### Crystals with the rock-salt structure: density, lattice parameter a and net spin moment per atom

Calculations with PBE in VASP 6.6.1 were performed for 9 crystals with the rock-salt structure, and the resulting density, lattice parameter a and net spin moment per atom are collected in the table below.

| crystal | density (g/cm³) | a (Å) | net moment per atom (μB) |
|---|---|---|---|
| TbBi | 9.31 | 6.4033 | 2.9 |
| GdBi | 9.27 | 6.4021 | 3.5 |
| NdO | 8.34 | 5.0346 | 1.8 |
| CoH | 7.86 | 3.6999 | 0.6 |
| HoS | 7.54 | 5.5773 | 1.7 |
| TbP | 6.82 | 4.0293 | 0.0 |
| NdSe | 6.75 | 6.0329 | 1.8 |
| NdTe | 6.75 | 6.4444 | 1.9 |
| NdS | 6.06 | 5.7825 | 1.8 |

As a rule, the crystals with the larger lattice parameter a are also those with the larger net spin moment per atom. This does not hold for NdTe and GdBi. The lattice parameter a of NdTe is larger (6.4444 Å against 6.4021 Å), but its net spin moment per atom is smaller (1.9 μB against 3.5 μB). GdBi is found to have the largest net spin moment per atom in the table (3.5 μB), while TbP has the smallest (0.0 μB).